### Computed minimum direct gap, density, lattice parameter a and formation energy for crystals of space group P-3m1 that contain sulfur

Listed below are 13 crystals of space group P-3m1 that contain sulfur together with their minimum direct gap, density, lattice parameter a and formation energy. These values were obtained from calculations with rev-vdW-DF2 performed in Quantum ESPRESSO 7.5.

| crystal | minimum direct gap (eV) | density (g/cm³) | a (Å) | formation energy (eV/atom) |
|---|---|---|---|---|
| ZrHf2S6 | 1.47 | 5.3 | 3.634 | −1.719 |
| HfPtS4 | 1.25 | 6.8 | 3.594 | −1.107 |
| ZrHfS4 | 1.47 | 4.9 | 3.643 | −1.729 |
| In2SeS | 0.42 | 5.0 | 3.973 | −0.543 |
| BeS | 4.69 | 2.2 | 3.469 | −1.101 |
| Ga2SeS | 1.03 | 4.5 | 3.696 | −0.634 |
| GeAs4Te6S | 0.38 | 6.0 | 4.044 | −0.047 |
| WSeS | 1.72 | 8.3 | 3.239 | −0.762 |
| ZrPtS4 | 1.02 | 5.6 | 3.607 | −1.099 |
| Al2SeS | 2.28 | 2.9 | 3.670 | −0.866 |
| Sc2GeSb2S7 | 0.74 | 3.9 | 3.810 | −1.025 |
| ZrSn2S6 | 1.42 | 4.2 | 3.676 | −0.909 |
| WMoS4 | 1.49 | 6.3 | 3.169 | −1.002 |

On the whole, the minimum direct gap decreased as the lattice parameter a increased, so that crystals with a larger lattice parameter a mostly had a smaller minimum direct gap. This did not hold for Al2SeS and HfPtS4. The lattice parameter a of Al2SeS, 3.670 Å, exceeded that of HfPtS4, 3.594 Å, but the minimum direct gap of Al2SeS was larger, at 2.28 eV against 1.25 eV. The lattice parameter a increased steadily down the group in the series Al2SeS 3.670 Å, Ga2SeS 3.696 Å, In2SeS 3.973 Å.